### Calculated extinction coefficient at 193 nm and band gap for crystals that contain silver

For 6 crystals that contain silver we computed the extinction coefficient at 193 nm and band gap with SCAN+rVV10 in VASP, and the results are collected in the table. Before these calculations, the structures had already been relaxed with r2SCAN. We list the mean atomic mass as well, but it is fixed by the formula and not computed in these runs.

```
crystal	structure	mean atomic mass (u)	extinction coefficient at 193 nm	band gap (eV)
GaCd2AgO4	I-42m	58.3	0.60	0.000
GaCd2AgO4	Ama2	58.3	0.66	0.000
Ca2Ag3AuSi2S8	P2	57.1	1.68	1.472
CaAg2SiS4	I222	51.5	1.67	0.822
CaAgAuSiS4	C2	62.7	1.67	1.022
Ca2AgAu3Si2S8	P2	68.2	1.55	1.226
```

The extinction coefficient at 193 nm spans the range from 0.60 for GaCd2AgO4 (I-42m) to 1.68 for Ca2Ag3AuSi2S8. Most crystals with a larger band gap also show a higher extinction coefficient at 193 nm, but this holds as a tendency rather than a rule.

Compare Ca2AgAu3Si2S8 with CaAg2SiS4. Although Ca2AgAu3Si2S8 has a larger band gap (1.226 eV versus 0.822 eV), its extinction coefficient at 193 nm is lower (1.55 versus 1.67). Averaged over the 3 crystals that contain gold, the extinction coefficient at 193 nm is 1.63. For the remaining crystals the average is 0.98.